This table reports calculated outward shift of the neighbours, defect formation energy and maximum shift of a host atom for 10 molybdenum vacancies. The calculations were made with MACE-MPA-0+D3(BJ) in MACE.

```
crystal     crystal structure                                                                  defect  mean outward shift of neighbours (Å)  defect formation energy (eV)  max. shift of a host atom (Å)
MoSe2                       –                                     Mo vacancy, sheet, cell of 35 atoms                                -0.193                           1.8                          0.194
Mo4TeSe7                 P3m1                              Mo vacancy (site 1 of 4), cell of 47 atoms                                -0.129                           2.7                          0.199
WMoTe2S2                 P3m1                                            Mo vacancy, cell of 23 atoms                                -0.106                           2.8                          0.282
WMoSe4                   Pmma                                            Mo vacancy, cell of 23 atoms                                -0.114                           3.7                          0.156
MoSeS                   P-3m1                             Mo vacancy (next to 6 Se), cell of 35 atoms                                -0.165                           3.8                          0.167
WMoSe2S2                P-6m2  Mo vacancy, −1.5% biaxial strain in the (0001) plane, cell of 23 atoms                                -0.139                           3.8                          0.145
W2Mo2TeSe7               P3m1                             Mo vacancy (next to 6 Se), cell of 35 atoms                                -0.158                           3.8                          0.162
Mo4TeSe3S4               P3m1                              Mo vacancy (site 3 of 4), cell of 35 atoms                                -0.123                           4.4                          0.142
Mo4TeSe4S3               P3m1                              Mo vacancy (site 2 of 4), cell of 47 atoms                                -0.122                           4.4                          0.163
MoS2                 P6_3/mmc                                            Mo vacancy, cell of 23 atoms                                -0.115                           5.7                          0.115
```

Crystals with a larger maximum shift of a host atom mostly have a lower defect formation energy. The tendency does not hold for the Mo vacancy in Mo4TeSe4S3 and the Mo vacancy in WMoSe2S2. The maximum shift of a host atom is 0.163 Å for the Mo vacancy in Mo4TeSe4S3 and 0.145 Å for the Mo vacancy in WMoSe2S2, so it is larger for the Mo vacancy in Mo4TeSe4S3, whereas the defect formation energy of the Mo vacancy in Mo4TeSe4S3 (4.4 eV) is higher than that of the Mo vacancy in WMoSe2S2 (3.8 eV). Crystals that contain sulfur, of which there are 6, average 4.2 eV in defect formation energy, while the others average 3.0 eV. Of the crystals in the table, the Mo vacancy in MoS2 has the highest defect formation energy (5.7 eV) and the Mo vacancy in MoSe2 the lowest (1.8 eV).